Results for crystals that contain selenium (Poisson's ratio, mean nearest-neighbour distance and shear modulus)

For this table I ran VASP 6.6.1 with PBE on 9 crystals that contain selenium and took their Poisson's ratio, mean nearest-neighbour distance and shear modulus from the output.

```
crystal            Poisson's ratio  mean nearest-neighbour distance (Å)  shear modulus (GPa)
Sb4Te3Se3 (C2/m)            0.2157                                 2.90                   12
Mg3Se2S (I-4m2)             0.3406                                 2.54                   17
Zn4HgTeSe4 (Imm2)           0.3058                                 2.54                   23
MgCd3SeS3 (P3m1)            0.3541                                 2.55                   17
Zn3SeS2 (P3m1)              0.2945                                 2.38                   31
HgAl2Se4 (spinel)           0.3251                                 2.61                   25
Mg3Cd3Se5S (P3m1)           0.3495                                 2.59                   16
Zn2Hg2SeS3 (Pmm2)           0.3308                                 2.45                   21
In2CdSe4 (spinel)           0.3561                                 2.72                   16
```

- I get the highest shear modulus for Zn3SeS2 (31 GPa) and the lowest shear modulus for Sb4Te3Se3 (12 GPa).
- Where the mean nearest-neighbour distance is larger, the shear modulus is mostly lower.
- I'd point out HgAl2Se4 and Mg3Se2S as a counterexample. HgAl2Se4 has a mean nearest-neighbour distance of 2.61 Å and Mg3Se2S one of 2.54 Å, while their shear moduli are 25 GPa and 17 GPa, so the shear modulus of HgAl2Se4 is higher.